## Table of calculated volume per atom and formation energy for crystals of space group P6_3/mmc that contain chromium

Listed below are 9 crystals of space group P6_3/mmc that contain chromium together with their volume per atom and formation energy. Each value is the result of an r2SCAN calculation performed in VASP 6.6.1.

```
crystal  volume per atom (Å³)  formation energy (eV/atom)
Cr2GeC                   11.0                        0.06
MgCrN2                    8.6                       -0.83
ZrCr2                    14.9                        0.20
Cr3Sn                    14.1                        0.46
Cr2AlC                   10.9                       -0.07
HfCr2                    14.5                        0.12
ScCr2                    14.7                        0.39
Cr2AlN                   11.7                       -0.39
TaCr2                    13.6                        0.08
```

Crystals with a larger volume per atom tend to have a higher formation energy as well, although the relation is not strict. One departure from the trend concerns ZrCr2 and Cr3Sn. With a volume per atom of 14.9 Å³, ZrCr2 lies above Cr3Sn at 14.1 Å³, but its formation energy, 0.20 eV/atom, is lower than that of Cr3Sn, 0.46 eV/atom. The volume per atom ranges from 8.6 Å³ for MgCrN2 to 14.9 Å³ for ZrCr2.